# Crystals that contain oxygen: maximum atomic spin moment, band gap and mean nearest-neighbour distance

For 13 crystals that contain oxygen, maximum atomic spin moment, band gap and mean nearest-neighbour distance were calculated with PBE using VASP. The results are tabulated below. Unlike the other columns, the mean atomic mass comes from the formula alone.

<table>
<tr><th>crystal</th><th>structure</th><th>max. spin moment of an atom (μB)</th><th>mean atomic mass (u)</th><th>band gap (eV)</th><th>mean nearest-neighbour distance (Å)</th></tr>
<tr><td>MgZn4CuO6</td><td>P3m1</td><td>0.30</td><td>37.1</td><td>0.00</td><td>1.9903</td></tr>
<tr><td>VAuO2</td><td>R-3m</td><td>1.00</td><td>70.0</td><td>0.00</td><td>2.1600</td></tr>
<tr><td>V3SnO8</td><td>Immm</td><td>1.19</td><td>33.3</td><td>0.00</td><td>1.9484</td></tr>
<tr><td>TaV2MoO8</td><td>Cmmm</td><td>1.52</td><td>42.2</td><td>0.00</td><td>1.9823</td></tr>
<tr><td>NiH2SO5</td><td>C2/c</td><td>1.64</td><td>19.2</td><td>1.34</td><td>1.3908</td></tr>
<tr><td>Ta2MoSiO8</td><td>P-4m2</td><td>1.84</td><td>51.2</td><td>0.00</td><td>1.9791</td></tr>
<tr><td>MgCo3O4</td><td>Cm</td><td>2.53</td><td>33.1</td><td>0.24</td><td>1.9690</td></tr>
<tr><td>Na3CoO3</td><td>I-43m</td><td>2.67</td><td>25.1</td><td>0.69</td><td>2.0337</td></tr>
<tr><td>Sr2FeO4</td><td>I4/mmm</td><td>2.75</td><td>42.2</td><td>0.00</td><td>2.1022</td></tr>
<tr><td>Sr2MnFeO6</td><td>Fm-3m</td><td>2.98</td><td>38.2</td><td>0.00</td><td>2.0878</td></tr>
<tr><td>MnZn5O6</td><td>P3m1</td><td>4.32</td><td>39.8</td><td>0.00</td><td>2.0102</td></tr>
<tr><td>MnZnSn2O6</td><td>R3</td><td>4.44</td><td>45.4</td><td>0.00</td><td>2.0704</td></tr>
<tr><td>GdLuO3</td><td>P3m1</td><td>6.77</td><td>76.0</td><td>3.22</td><td>2.2629</td></tr>
</table>

The largest mean nearest-neighbour distance is found for GdLuO3 and the smallest mean nearest-neighbour distance for NiH2SO5, at 2.2629 Å and 1.3908 Å. In most cases, the mean atomic mass increases as the mean nearest-neighbour distance does. The trend does not hold for Sr2MnFeO6 and Ta2MoSiO8. With 2.0878 Å against 1.9791 Å, the mean nearest-neighbour distance of Sr2MnFeO6 is larger, while its mean atomic mass, 38.2 u against 51.2 u, is lower.